Here are 13 point defects in crystals that contain oxygen with their gap between filled and empty levels, outward shift of the neighbours, defect formation energy and maximum shift of a host atom. These values come from PBE calculations run in VASP.

```
crystal    crystal structure                                                                                 defect  gap between filled and empty levels (eV)  mean outward shift of neighbours (Å)  defect formation energy (eV)  max. shift of a host atom (Å)
ZrSiO4                I4_1/a                                                    Si-on-Zr antisite, cell of 24 atoms                                     3.051                                -0.048                          6.18                          0.366
LaYAlGaO6                 R3                                                    Ga-on-La antisite, cell of 40 atoms                                     3.192                                -0.393                          5.99                          0.396
Li3VO4                Pmn2_1                                              O vacancy (site 3 of 3), cell of 31 atoms                                     0.951                                 0.210                          5.51                          0.210
MgZn2O3                 P3m1  Zn vacancy (site 2 of 2), +0.75% biaxial strain in the (0001) plane, cell of 23 atoms                                     0.000                                 0.204                          5.42                          0.224
ScInCu2O4               P2/m                                                    In-on-Sc antisite, cell of 32 atoms                                     1.075                                 0.056                          4.87                          0.062
TiFeO3                   R3c                                                           Ti vacancy, cell of 39 atoms                                     0.000                                 0.197                          4.77                          0.269
AlGa3O6                   R3                                              O vacancy (site 1 of 2), cell of 39 atoms                                     2.460                                -0.090                          4.64                          0.350
AlInCu2O4               Pnnm                                                    In-on-Al antisite, cell of 32 atoms                                     0.860                                 0.182                          3.86                          0.214
Na2PtO2                 Immm                  Na vacancy, −1.2% biaxial strain in the (001) plane, cell of 34 atoms                                     0.000                                 0.104                          1.69                          0.238
MgO                   I4/mmm                   O vacancy, −1.2% biaxial strain in the (001) plane, cell of 31 atoms                                     3.126                                 0.009                          1.27                          0.021
LaScAl2O6               Imm2                                                    Sc-on-La antisite, cell of 40 atoms                                     3.606                                -0.214                          0.76                          0.373
AlGaIn2O6                 R3                                                    In-on-Ga antisite, cell of 40 atoms                                     1.878                                 0.110                          0.68                          0.159
TiSi3O8                 C2/m                                      Ti-on-Si antisite (site 2 of 2), cell of 36 atoms                                     1.408                                 0.117                         -0.95                          0.134
```

- In this set, the O vacancy in Li3VO4 has the largest outward shift of the neighbours, 0.210 Å, and the Ga-on-La antisite in LaYAlGaO6 the smallest, -0.393 Å.
- There is a general tendency for the outward shift of the neighbours to be smaller when the gap between filled and empty levels is larger, but it is a tendency, not a strict rule.
- Compare the O vacancy in Li3VO4 with the Na vacancy in Na2PtO2. Although the O vacancy in Li3VO4 has the larger gap between filled and empty levels, 0.951 eV against 0.000 eV, its outward shift of the neighbours of 0.210 Å is larger than that of the Na vacancy in Na2PtO2, 0.104 Å.
- If you take the 3 entries that contain gallium, their outward shift of the neighbours averages -0.124 Å. For the others the average is 0.082 Å.